### Formation energy and maximum atomic spin moment of crystals that contain oxygen

We calculated the formation energy and maximum atomic spin moment for 7 crystals that contain oxygen, using PBEsol in VASP, and collected the results in the table that follows. The mean atomic mass isn't a result of the calculations. It follows directly from the formula.

| crystal | formation energy (eV/atom) | max. spin moment of an atom (μB) | mean atomic mass (u) |
|---|---|---|---|
| Ce2NbVO8 (I-4) | -3.073 | 0.71 | 46 |
| MgCr2O4 (spinel) | -2.263 | 2.83 | 27 |
| BaCaRu2O6 (P4/mmm) | -1.828 | 1.16 | 48 |
| Ta2FeRuPb4O12 (I4/mmm) | -1.789 | 3.72 | 77 |
| Fe4WTeO12 (Cmmm) | -1.456 | 1.04 | 40 |
| Fe2SnPbO6 (P4/mmm) | -1.195 | 2.71 | 53 |
| Fe4TeSO12 (Cmmm) | -1.148 | 2.60 | 32 |

As far as this table goes, the maximum atomic spin moment and the formation energy have no clear connection. Of the crystals here, 4 contain iron. Their mean formation energy is -1.397 eV/atom, against -2.388 eV/atom for the others.